## Table of maximum gap near the Fermi level and defect formation energy for point defects in crystals that contain magnesium

The table lists maximum gap near the Fermi level and defect formation energy for 12 point defects in crystals that contain magnesium, calculated at the r2SCAN level with GPAW.

```
crystal      crystal structure                                               defect  max. gap near the Fermi level (eV)  defect formation energy (eV)
Mg2TiSiO6                   R3                  Mg-on-Ti antisite, cell of 40 atoms                                 3.6                          7.01
MgZn2S3                  I-4m2                    Cu interstitial, cell of 31 atoms                                 2.4                          3.15
MgIn2O4                 spinel                     H interstitial, cell of 29 atoms                                 2.3                          1.82
MgSiN2                  Pna2_1                    Si interstitial, cell of 33 atoms                                 1.9                          8.85
MgZn3O4                   Pmm2           Zn vacancy (site 2 of 2), cell of 31 atoms                                 1.8                          6.26
MgZnSe2                   P3m1           Se vacancy (site 4 of 6), cell of 35 atoms                                 1.7                          4.35
MgCd4Te2Se3                 Cm          Se vacancy (next to 4 Cd), cell of 29 atoms                                 1.7                          3.10
MgSc2S4                 spinel                          S vacancy, cell of 27 atoms                                 1.4                          4.75
Mg4ZnCdO6                 P2/m            O vacancy (site 3 of 4), cell of 23 atoms                                 1.3                          7.20
MgTe                    P6_422                         Te vacancy, cell of 23 atoms                                 0.8                          2.07
MgSnN2                     R3m  N vacancy (next to 1 Mg and 3 Sn), cell of 27 atoms                                 0.7                          2.00
Mg2FeH6                  Fm-3m                         Fe vacancy, cell of 35 atoms                                 0.7                          6.79
```

The 4 crystals that contain oxygen have a mean maximum gap near the Fermi level of 2.2 eV, the others one of 1.4 eV. The maximum gap near the Fermi level and the defect formation energy show no clear relation in this table.

Each defect is neutral, and atoms that are added or removed are exchanged with the pure elements.